In this example, VASP and HSE06 were used to calculate the maximum atomic spin moments for 9 crystals that contain chromium, and the results are collected in the table below. One detail to keep in mind is that the crystal structures were relaxed with PBEsol before these calculations were made. Strictly speaking, the mean atomic mass is not a result of these calculations but a value that follows from the formula.

| crystal | mean atomic mass (u) | max. spin moment of an atom (μB) |
|---|---|---|
| Cr2SbTe (P-6m2) | 88 | 3.672 |
| CrSbO3 (R3c) | 44 | 2.810 |
| LiCrPBr (P3m1) | 42 | 3.262 |
| Mn3CrAgO8 (C2/m) | 35 | 2.988 |
| NbCrO4 (I-4m2) | 35 | 2.875 |
| CrN (rock salt) | 33 | 2.835 |
| CrN (I4/mmm) | 33 | 2.699 |
| LiCr4AsO8 (I-4m2) | 30 | 2.859 |
| K2CrF6 (Fm-3m) | 27 | 2.015 |

Among these crystals, Cr2SbTe has the largest maximum atomic spin moment (3.672 μB). The smallest value, 2.015 μB, is found for K2CrF6. One trend stands out: when the mean atomic mass is higher, the maximum atomic spin moment is in most cases larger too. Exceptions do occur, such as CrSbO3 compared with Mn3CrAgO8. With 44 u against 35 u, CrSbO3 has the higher mean atomic mass, but its maximum atomic spin moment (2.810 μB) is smaller than that of Mn3CrAgO8 (2.988 μB).